In what follows, 9 point defects in crystals that contain tellurium are compared by their gap between filled and empty levels and maximum atomic spin moment, all calculated with mBJ in VASP 6.6.1. The structures used here had been relaxed beforehand with r2SCAN.

\begin{tabular}{lrrrr}
\hline
crystal & crystal structure & defect & gap between filled and empty levels (eV) & max. spin moment of an atom (μB) \\
\hline
LiGaTe2 & I-42d & Ge-doped, cell of 40 atoms & 0.34 & 0.14 \\
CaTe2 & Pa-3 & P-doped, cell of 24 atoms & 0.00 & 0.30 \\
BeTeO4 & I-4 & B-doped, cell of 30 atoms & 0.00 & 0.04 \\
PbTe & rock salt & Mo-doped, cell of 32 atoms & 0.00 & 3.04 \\
KInTe2 & I4/mcm & K-on-In antisite, cell of 32 atoms & 0.00 & 0.19 \\
MgCd2Te2Se & P3m1 & Bi-doped, cell of 24 atoms & 0.47 & 0.49 \\
MgTe & wurtzite & In-doped, cell of 36 atoms & 0.11 & 0.27 \\
Mg5Te3Se2 & C2/m & Te vacancy (site 2 of 2), cell of 39 atoms & 0.06 & 0.00 \\
Mg2TeSe & Pmn2\_1 & Sb-doped, cell of 32 atoms & 0.86 & 0.28 \\
\hline
\end{tabular}

Within this set, knowing the gap between filled and empty levels gives no clear indication of the maximum atomic spin moment. On average, the gap between filled and empty levels is 0.46 eV for the 3 crystals that contain selenium, against 0.08 eV for the rest.